### Point defects in crystals that contain platinum, with calculated density of states near the Fermi level and distance to the site's neighbours

Calculations with HSE12s in the unnamed code gave the density of states near the Fermi level and distance to the site's neighbours of 9 point defects in crystals that contain platinum, which are collected in the table.

```
crystal      crystal structure                      defect  DOS within 0.4 eV of the Fermi level (states/eV per atom)  mean distance to neighbours (Å)
Zr2PtIr3Si4              P-4m2  Hf-doped, cell of 30 atoms                                                       0.27                             3.09
Ag3Pt               Cu3Au type  Ir-doped, cell of 32 atoms                                                       0.27                             2.86
AgPtBi2                  P-3m1  Sb-doped, cell of 36 atoms                                                       0.31                             2.85
MgPd2Pt5                I4/mmm  In-doped, cell of 32 atoms                                                       0.60                             2.81
Pt                         fcc  Lu-doped, cell of 36 atoms                                                       1.05                             2.79
AlCuPt2                 P4/mmm  Au-doped, cell of 32 atoms                                                       0.18                             2.76
PtMo3                    Pm-3n  Ni-doped, cell of 32 atoms                                                       0.80                             2.70
Cu3Pt               Cu3Au type  Pd-doped, cell of 32 atoms                                                       0.23                             2.63
Al2Pt             antifluorite  Zn-doped, cell of 24 atoms                                                       0.33                             2.62
```

Among these crystals the density of states near the Fermi level is highest for Lu-doped Pt (1.05 states/eV per atom) and lowest for Au-doped AlCuPt2 (0.18 states/eV per atom). The values of the density of states near the Fermi level and of the distance to the site's neighbours appear unrelated in this table.